Computed distance to the site's neighbours and change in volume per atom of selected point defects in crystals that contain tantalum

This table reports calculated distance to the site's neighbours and change in volume per atom for 9 point defects in crystals that contain tantalum. The calculations used SevenNet-0 in SevenNet.

<table>
<tr><th>crystal</th><th>crystal structure</th><th>defect</th><th>mean distance to neighbours (Å)</th><th>change in volume (%)</th></tr>
<tr><td>Ta4Nb2N3</td><td>C2/m</td><td>25% Sb</td><td>2.64</td><td>5.6</td></tr>
<tr><td>TaNbO5</td><td>Pm</td><td>Hf-doped, cell of 28 atoms</td><td>2.08</td><td>1.4</td></tr>
<tr><td>TaNbAl2N4O2</td><td>P1</td><td>6.25% C</td><td>1.96</td><td>1.0</td></tr>
<tr><td>TaCo2</td><td>P6_3/mmc</td><td>Ru-doped, cell of 36 atoms</td><td>2.43</td><td>0.9</td></tr>
<tr><td>YTaO4</td><td>P2/c</td><td>F-doped, cell of 24 atoms</td><td>2.19</td><td>0.8</td></tr>
<tr><td>LaTa3O9</td><td>C2/m</td><td>N-doped, cell of 26 atoms</td><td>1.90</td><td>0.8</td></tr>
<tr><td>TaNb3P4</td><td>Pmm2</td><td>Hf-doped, −1.2% biaxial strain in the (010) plane, cell of 32 atoms</td><td>2.59</td><td>0.4</td></tr>
<tr><td>LaTaO4</td><td>P2_1/c</td><td>Mo-doped, cell of 24 atoms</td><td>2.01</td><td>-0.1</td></tr>
<tr><td>TaNbP2</td><td>P-6m2</td><td>V-doped, cell of 36 atoms</td><td>2.48</td><td>-0.7</td></tr>
</table>

The smallest distance to the site's neighbours in the table is that of N-doped LaTa3O9 (1.90 Å), and the largest distance to the site's neighbours is that of Ta4Nb2N3 with 25% Sb (2.64 Å). In this set, distance to the site's neighbours and change in volume per atom do not appear to be related in any clear way. The mean distance to the site's neighbours is 2.03 Å among the 5 crystals that contain oxygen and 2.54 Å among the remainder.